Net spin moment per atom, volume per atom and density of crystals that contain vanadium

The net spin moment per atom, volume per atom and density of 7 crystals that contain vanadium were calculated with PBE+rVV10L, using VASP 6.6.1, and are collected in the table. The mean atomic mass is not a result of the calculations but follows directly from the chemical formula.

```
crystal         structure  mean atomic mass (u)  net moment per atom (μB)  volume per atom (Å³)  density (g/cm³)
RbVF3    cubic perovskite                    39                     0.000                  14.8             4.35
ZrV             CsCl type                    71                     0.000                  18.8             6.27
HfVSe4             P4/mmm                    91                     0.334                  21.7             6.97
VWSi         half-Heusler                    88                     0.337                  17.0             8.54
VC                WC type                    31                     0.342                   9.3             5.63
VMoSi        half-Heusler                    58                     0.353                  16.8             5.77
V3Ge4Sn             P-43m                    70                     0.358                  24.5             4.77
```

Crystals with a higher density tend to have a higher mean atomic mass. VWSi and HfVSe4 run counter to this trend. The density is 8.54 g/cm³ for VWSi and 6.97 g/cm³ for HfVSe4, whereas the mean atomic mass is 88 u and 91 u, so that the mean atomic mass of VWSi is lower despite its higher density. The volume per atom is 21.7 Å³ for HfVSe4 and 17.0 Å³ for VWSi. This difference outweighs the heavier atoms of HfVSe4, which is why HfVSe4 is the less dense crystal.